For 14 crystals of space group I-42m, elastic constant C13, maximum zone-centre phonon frequency without LO shift and volume per atom were calculated with PBEsol, using Quantum ESPRESSO 7.5.

| crystal | C13 (GPa) | max. phonon at Γ, no LO shift (cm⁻¹) | volume per atom (Å³) |
|---|---|---|---|
| HfCu2HgS4 | 70.8 | 368 | 20.6 |
| B4AsP3 | 79.6 | 803 | 12.0 |
| Al4Sb3As | 43.4 | 347 | 27.4 |
| Cs3NbO8 | 15.7 | 909 | 18.4 |
| CaLi2GeO4 | 64.9 | 705 | 10.8 |
| Rb3VO8 | 17.1 | 958 | 15.6 |
| AlCd2AgSe4 | 50.5 | 343 | 26.0 |
| Cu2HgSiS4 | 72.3 | 501 | 18.8 |
| Cu2HgCl4 | 14.6 | 249 | 23.3 |
| Li3BiO4 | 51.5 | 599 | 11.9 |
| InB3P4 | 79.9 | 725 | 14.3 |
| Cu2HgSiSe4 | 60.0 | 400 | 22.0 |
| CaLi2PbO4 | 45.2 | 536 | 12.2 |
| Li3NbO8 | 23.8 | 913 | 10.5 |

The volume per atom and the maximum zone-centre phonon frequency without LO shift tend to move in opposite directions: a larger volume per atom mostly comes with a lower maximum zone-centre phonon frequency without LO shift. Compare Rb3VO8 and CaLi2GeO4: the volume per atom is larger for Rb3VO8 (15.6 Å³, against 10.8 Å³), but the maximum zone-centre phonon frequency without LO shift is higher (958 cm⁻¹, against 705 cm⁻¹).